### Calculated formation energy, density and volume per atom of crystals of space group P3m1 that contain sulfur

For 14 crystals of space group P3m1 that contain sulfur we give the formation energy, density and volume per atom. All values were computed with SevenNet-0 using SevenNet.

| crystal | formation energy (eV/atom) | density (g/cm³) | volume per atom (Å³) |
|---|---|---|---|
| CsLiSO | -0.91 | 2.923 | 26.68 |
| Mg2ZnCd3Se2S4 | -0.88 | 4.018 | 25.40 |
| RbLiSO | -0.94 | 2.374 | 24.56 |
| Zn4TeSe2S | -0.65 | 4.965 | 24.21 |
| Zn3HgSe2S2 | -0.59 | 5.442 | 23.60 |
| CdZnS2 | -0.70 | 4.336 | 23.16 |
| MgZn5Cd2S8 | -0.82 | 3.925 | 22.01 |
| Zn2SeS | -0.75 | 4.580 | 21.92 |
| KLiSO | -0.99 | 1.799 | 21.72 |
| Zn3CdS4 | -0.75 | 4.193 | 21.62 |
| CdNiS2 | -0.35 | 4.816 | 20.28 |
| GaCuS2 | -0.51 | 4.226 | 19.39 |
| NaLiSO | -1.03 | 1.968 | 16.45 |
| LiNbS2 | -1.15 | 4.193 | 16.23 |

- The extremes of density are Zn3HgSe2S2 with 5.442 g/cm³ and KLiSO with 1.799 g/cm³.
- Crystals with a higher formation energy mostly have a higher density as well.
- CsLiSO and LiNbS2 go against this: CsLiSO has the higher formation energy (-0.91 eV/atom against -1.15 eV/atom), yet its density is lower (2.923 g/cm³ against 4.193 g/cm³).
- Averaged over the 4 crystals that contain oxygen, the density is 2.266 g/cm³, against 4.469 g/cm³ for the rest.
- The series NaLiSO 1.968 g/cm³, KLiSO 1.799 g/cm³, RbLiSO 2.374 g/cm³, CsLiSO 2.923 g/cm³ varies one element down a group, yet the density shows no steady trend.